**Maximum atomic spin moments, crystals that contain niobium**

Calculated maximum atomic spin moments of 15 crystals that contain niobium. Method LDA, program VASP 6.6.1. Crystal structures relaxed with PBEsol before these calculations. Mean atomic mass follows from the formula, not from the calculations.

```
crystal,structure,max. spin moment of an atom (μB),mean atomic mass (u)
NbCoCu,Imma,0.0,71.8
TiNbCo4,F-43m,0.0,62.8
TiNb2MoO8,Cm,0.0,38.1
TiNbV2Se8,Cmm2,0.1,72.9
NbVRu2O8,Immm,0.3,39.5
TiNbO4,P4/mmm,0.4,34.1
TiNb2Co4Ag,R-3m,0.5,72.2
NbMnSi2,Pmn2_1,1.0,51.0
TiNbV2O8,Cmm2,1.3,30.9
Nb4MnC2S4,P2/m,1.4,52.6
YNbFe4,F-43m,1.5,67.5
NbMnB4,Pmmm,1.7,31.8
NbCrN2,R-3m,1.8,43.2
Ta2NbVO8,Cmm2,1.9,52.8
NbCrS4,Cmmm,2.0,45.5
```

Crystals that contain cobalt (3 of them) average 0.2 μB in maximum atomic spin moment, against 1.1 μB for the others. Maximum atomic spin moment and mean atomic mass show no clear relation in this table.